Using VASP with QSGW, the band gaps were computed for 11 crystals of two elements. The table below summarises the results. These calculations were based on structures that had earlier been relaxed with HSE06. No calculation was needed for the mean atomic mass, which was derived from the formula of each crystal.

| crystal | structure | band gap (eV) | mean atomic mass (u) |
|---|---|---|---|
| SnS | Pnma | 1.5 | 75.4 |
| WO3 | P4/nmm | 2.4 | 58.0 |
| YN | rock salt | 1.4 | 51.5 |
| SnO2 | rutile | 4.1 | 50.2 |
| SnO2 | Fd-3m | 5.1 | 50.2 |
| SnO2 | Pa-3 | 3.6 | 50.2 |
| GeC | zinc blende | 2.5 | 42.3 |
| Ga2O3 | R-3c | 6.1 | 37.5 |
| GeO2 | I-42d | 8.6 | 34.9 |
| SiC | P3m1 | 3.0 | 20.0 |
| SiO2 | I-42d | 10.5 | 20.0 |

On the whole, where the mean atomic mass was higher, the band gap was smaller. This tendency did not hold for SnO2 (Fd-3m) and SiC. Although SnO2 (Fd-3m) had the higher mean atomic mass (50.2 u against 20.0 u), its band gap of 5.1 eV was larger than the 3.0 eV of SiC. Averaged over the 7 crystals that contain oxygen, the band gap was 5.8 eV, and over the remaining ones 2.1 eV.